The data cover 15 films with (10-10) faces. For each one the table gives the work function, surface energy and density of states near the Fermi level. We calculated them with r2SCAN, using GPAW 26.7.0.

| crystal | crystal structure | film | work function (eV) | surface energy (J/m²) | DOS within 0.2 eV of the Fermi level (states/eV per atom) |
|---|---|---|---|---|---|
| Ta2NbC3(10-10) | P-3m1 | 8.2 Å | 4.21 | 3.301 | 0.31 |
| HfReSi(10-10) | P-62m | 12.0 Å | 4.25 | 2.984 | 0.44 |
| Pd6Si2Ge(10-10) | P-62m | 5.7 Å | 4.72 | 1.531 | 0.29 |
| NiAs(10-10) | NiAs type | 6.2 Å | 5.08 | 0.973 | 0.81 |
| LiC6(10-10) | P6/mmm | 11.2 Å | 5.66 | 4.040 | 0.27 |
| MgAl2AgAu2(10-10) | P-3m1 | 15.5 Å | 4.65 | 1.213 | 0.32 |
| NiS(10-10) | NiAs type | 11.8 Å | 5.49 | 0.544 | 0.65 |
| Ta2NbP3(10-10) | P-62m | 19.7 Å | 4.28 | 2.654 | 0.27 |
| Zr2TaC3(10-10) | P-3m1 | 11.2 Å | 3.57 | 3.476 | 0.32 |
| AlInAs2(10-10) | P-3m1 | 13.3 Å | 5.27 | 0.575 | 0.40 |
| ZrAlNi(10-10) | P-62m | 5.9 Å | 3.61 | 2.287 | 0.77 |
| NbS(10-10) | NiAs type | 8.5 Å | 4.20 | 0.977 | 0.56 |
| Y(10-10) | hcp | 15.6 Å | 3.39 | 1.029 | 1.78 |
| Zr6GeBi2(10-10) | P-62m | 19.8 Å | 3.75 | 1.325 | 0.62 |
| WB2(10-10) | P6_3/mmc | 7.6 Å | 4.31 | 3.346 | 0.27 |

As a rule of thumb, a higher surface energy comes with a lower density of states near the Fermi level in this table. Some crystals do not follow it. One exception is ZrAlNi(10-10). It has a higher surface energy than AlInAs2(10-10) (2.287 J/m² against 0.575 J/m²), but its density of states near the Fermi level is higher (0.77 states/eV per atom against 0.40 states/eV per atom).